Selenium interstitials: maximum shift of a host atom and maximum gap near the Fermi level

Below are the maximum shift of a host atom and maximum gap near the Fermi level of 9 selenium interstitials. We calculated them with PBEsol, using GPAW 26.7.0.

| crystal | crystal structure | defect | max. shift of a host atom (Å) | max. gap near the Fermi level (eV) |
|---|---|---|---|---|
| NaBiSe2 | R3m | Se interstitial, cell of 33 atoms | 0.123 | 0.24 |
| Na3AlGeSe | Ima2 | Se interstitial, cell of 25 atoms | 2.871 | 0.35 |
| Zn2TeSe | P3m1 | Se interstitial, +3% biaxial strain in the (0001) plane, cell of 37 atoms | 1.016 | 0.56 |
| Cd2TeSe | P-4m2 | Se interstitial, +2% biaxial strain in the (001) plane, cell of 33 atoms | 1.242 | 0.57 |
| Al2Se3 | R3 | Se interstitial, cell of 31 atoms | 1.795 | 0.60 |
| ZnIn2Se4 | I-4 | Se interstitial, cell of 36 atoms | 0.889 | 0.64 |
| Zn2SeS | Cm | Se interstitial, cell of 25 atoms | 1.024 | 1.01 |
| CaSe | rock salt | Se interstitial, cell of 33 atoms | 0.691 | 1.73 |
| BeSe | zinc blende | Se interstitial, cell of 55 atoms | 1.153 | 1.74 |

The Se interstitial in BeSe has the largest maximum gap near the Fermi level in the table, at 1.74 eV. The Se interstitial in NaBiSe2 has the smallest maximum gap near the Fermi level, at 0.24 eV. Knowing the maximum shift of a host atom of a crystal here does not help to guess its maximum gap near the Fermi level.